**Computed formation energy and Fermi velocity for crystals that contain tin**

In Quantum ESPRESSO, with PBEsol, the formation energy and Fermi velocity were calculated for 11 crystals that contain tin, and the table reports the results.

```
crystal  structure  formation energy (eV/atom)  mean Fermi velocity (×10⁵ m/s)
SnP      rock salt                     -0.0817                            14.1
Si3Sn        Fm-3m                      0.4926                            12.9
Cu3Sn        Fm-3m                      0.0436                            12.7
Ag3Sn        Fm-3m                     -0.0110                            11.8
LiIr2Sn    Heusler                     -0.2538                             9.3
CuAu2Sn    Heusler                     -0.0067                             9.2
SnPb          Pmma                      0.1778                             6.2
MnNi2Sn    Heusler                     -0.1671                             4.5
VSnH         P-6m2                     -0.0594                             2.7
VGe2Sn       P-4m2                      0.5573                             2.3
MnCoSn2    Heusler                      0.2387                             2.1
```

The Fermi velocity gives no clear indication of the formation energy here. The highest Fermi velocity in the table belongs to SnP (14.1 ×10⁵ m/s), the lowest to MnCoSn2 (2.1 ×10⁵ m/s).